Bulk modulus, Young's modulus and volume per atom across crystals that contain sulfur

Below are the bulk modulus, Young's modulus and volume per atom of 18 crystals that contain sulfur, all computed with Stillinger-Weber using LAMMPS.

```
crystal              bulk modulus (GPa)  Young's modulus (GPa)  volume per atom (Å³)
Zn8Hg2Te4SeS5 (R3m)               89.70                   78.0                  24.3
Zn4TeS3 (Amm2)                    88.47                   93.0                  22.2
Zn5Cd2HgS8 (Pm)                   82.58                   88.1                  21.6
Zn6TeSe4S (P3m1)                  79.82                   87.5                  23.4
Zn2CdS3 (I-4m2)                   75.48                   78.9                  21.3
Zn2Cd2SeS3 (Pmm2)                 70.17                   85.9                  22.9
Zn4Cd4TeSe3S4 (Pm)                69.04                   90.2                  24.4
ZnCd2Hg2S5 (Imm2)                 68.75                   76.4                  23.8
Zn2Cd3HgS6 (Cm)                   68.18                   84.9                  23.1
Zn4Cd6Te3SeS6 (P1)                66.19                   81.7                  25.4
Zn3CdTe3S (Pmm2)                  65.94                   68.2                  27.3
CdHg2S3 (Imm2)                    65.93                   76.6                  25.0
CdHgS2 (P6_3mc)                   64.73                   83.2                  25.0
Zn2Hg2Te2SeS (Pmm2)               62.91                   58.1                  27.2
Hg3SeS2 (Cc)                      62.31                   59.6                  26.1
Hg4TeSeS2 (P1)                    56.20                   52.4                  27.8
ZnCd3Te2SeS (Pmm2)                53.25                   68.5                  28.6
Cd3HgTe3S (Cm)                    46.50                   54.8                  31.5
```

Where the bulk modulus is higher, the volume per atom is usually smaller. One exception is Zn8Hg2Te4SeS5 compared with Zn2CdS3: a higher bulk modulus (89.70 GPa against 75.48 GPa), but a larger volume per atom (24.3 Å³ against 21.3 Å³). Crystals that contain zinc (13 in the table) average 72.34 GPa in bulk modulus, the rest 59.13 GPa.